# Elastic constant C12, minimum direct gap and elastic constant C11 in crystals of four elements, calculated values

The elastic constant C12, minimum direct gap and elastic constant C11 shown for these 6 crystals of four elements come from PBEsol calculations run in GPAW 26.7.0.

```
crystal	C12 (GPa)	minimum direct gap (eV)	C11 (GPa)
Rb2KAlF6 (Fm-3m)	19.27	6.6	90
RbMg4As2P (P4/mmm)	14.60	1.2	85
Cs2GaAgF6 (Fm-3m)	43.64	2.4	70
Cs2LiInCl6 (P4/mmm)	14.52	1.3	56
Li3GaPbTe4 (P-43m)	27.37	0.7	44
CsCuICl (P4/mmm)	12.20	0.4	14
```

- Rb2KAlF6 has the largest minimum direct gap in the table (6.6 eV). The smallest belongs to CsCuICl (0.4 eV).
- As a rule, the elastic constant C11 is higher where the minimum direct gap is larger, with some exceptions.
- Cs2GaAgF6 has a larger minimum direct gap than RbMg4As2P (2.4 eV against 1.2 eV). Its elastic constant C11, at 70 GPa, is nevertheless lower than the 85 GPa of RbMg4As2P.